This section reports the band gaps of 12 crystals that contain indium. The values were computed at the mBJ level using VASP 6.6.1. The structures were not relaxed at the level used here. They were relaxed beforehand with PBE. Unlike the other columns, the mean atomic mass comes from the formula alone.

```
crystal	structure	band gap (eV)	mean atomic mass (u)
AlInP2	P-4m2	2.4	50.9
Al5InN6	C2/m	4.4	27.8
ScAlGa6In4N12	Cm	1.6	46.6
YInTe3	Cc	1.0	117.3
Sc2InN3	I4/mmm	1.5	41.1
YInBN3	I4mm	0.8	42.8
AlIn3O6	Cm	2.6	46.7
InSbTe3	Cc	1.0	123.9
InCuTeS	I2_12_12_1	0.4	84.5
AlInO3	C2/m	3.8	38.0
AlInBi2	P-4m2	0.0	139.9
ScInN2	P3m1	2.4	46.9
```

The band gap ranges from 0.0 eV for AlInBi2 to 4.4 eV for Al5InN6. The table shows a tendency for the mean atomic mass to decrease as the band gap increases. AlInP2 and YInBN3 run against this tendency. AlInP2 has the larger band gap (2.4 eV against 0.8 eV), yet its mean atomic mass is higher (50.9 u against 42.8 u). AlIn3O6 and Sc2InN3 likewise do not follow the tendency. With 2.6 eV, AlIn3O6 has a larger band gap than Sc2InN3, which reaches 1.5 eV. The mean atomic mass of AlIn3O6 is nonetheless higher, at 46.7 u against 41.1 u. The 3 crystals that contain tellurium have a mean band gap of 0.8 eV. For the others, the mean is 2.2 eV.